Computed densities of states near the Fermi level of crystals that contain gallium

For 6 crystals that contain gallium I ran r2SCAN calculations in the unnamed code. The table gives the resulting densities of states near the Fermi level. Structural relaxation was done separately, with r2SCAN+rVV10. The mean atomic mass is not a calculated result. It follows from the formula.

```
crystal    structure  mean atomic mass (u)  DOS within 0.2 eV of the Fermi level (states/eV per atom)
GaBP2          P-3m1                  35.6                                                       0.28
Al3GaSbN3       P3m1                  39.3                                                       0.13
Ga2PN          P-3m1                  46.1                                                       0.31
Ga2IN          P-6m2                  70.1                                                       0.15
Ga4Te3S3        C2/m                  75.8                                                       0.22
GaInSbN           Cm                  80.1                                                       0.22
```

Ga2PN has the highest density of states near the Fermi level in the table, 0.31 states/eV per atom. Al3GaSbN3 has the lowest, 0.13 states/eV per atom. I find no clear relation between the mean atomic mass and the density of states near the Fermi level in this table.